## Formation energy and mean nearest-neighbour distance computed for crystals of space group Pnnm

The following data cover 11 crystals of space group Pnnm. For each crystal they give the formation energy and mean nearest-neighbour distance, calculated with MACE-MPA-0 in MACE 0.3.16.

```
crystal	formation energy (eV/atom)	mean nearest-neighbour distance (Å)
LaAuO2	-2.171	2.131
Mg3B2S6	-0.952	2.029
CoNiSn2	-0.109	2.596
PdBi2	-0.226	2.779
LaAuSe2	-1.295	2.606
Co2C	0.112	1.889
CoPdSn2	-0.222	2.644
VS2	-0.752	2.334
MgGe2B2	0.265	2.155
InTe	-0.289	2.875
MnS2	-0.541	2.245
```

Of the crystals listed, MgGe2B2 has the highest formation energy, at 0.265 eV/atom. The lowest formation energy belongs to LaAuO2, at -2.171 eV/atom. The mean nearest-neighbour distance varies without a clear dependence on the formation energy. A mean formation energy of -0.073 eV/atom is found for the 3 crystals that contain cobalt. The other crystals give a mean of -0.745 eV/atom.